**Calculated distance to the site's neighbours and density of states near the Fermi level of point defects in crystals that contain aluminium**

Below are distance to the site's neighbours and density of states near the Fermi level of 7 point defects in crystals that contain aluminium, all computed with PBEsol in VASP.

| crystal | crystal structure | defect | mean distance to neighbours (Å) | DOS within 0.4 eV of the Fermi level (states/eV per atom) |
|---|---|---|---|---|
| TiNbAlC | P-6m2 | 25% Sn | 2.994 | 0.4 |
| LuAl3 | P6_3/mmc | Zn-doped, cell of 24 atoms | 2.927 | 0.4 |
| Ta3Al5 | P4/mmm | 20% Si | 2.816 | 0.5 |
| LaAl3Pd2 | P6/mmm | 16.7% In | 2.774 | 0.5 |
| TiAl3NiPt | Amm2 | 25% Mg | 2.747 | 0.5 |
| Al3Pt2 | P-3m1 | Ni-doped, cell of 30 atoms | 2.631 | 0.2 |
| MnAl4Ni3 | P4/mmm | 12.5% Ge | 2.468 | 0.5 |

Distance to the site's neighbours ranges from 2.468 Å for MnAl4Ni3 with 12.5% Ge to 2.994 Å for TiNbAlC with 25% Sn. Here distance to the site's neighbours says little about density of states near the Fermi level.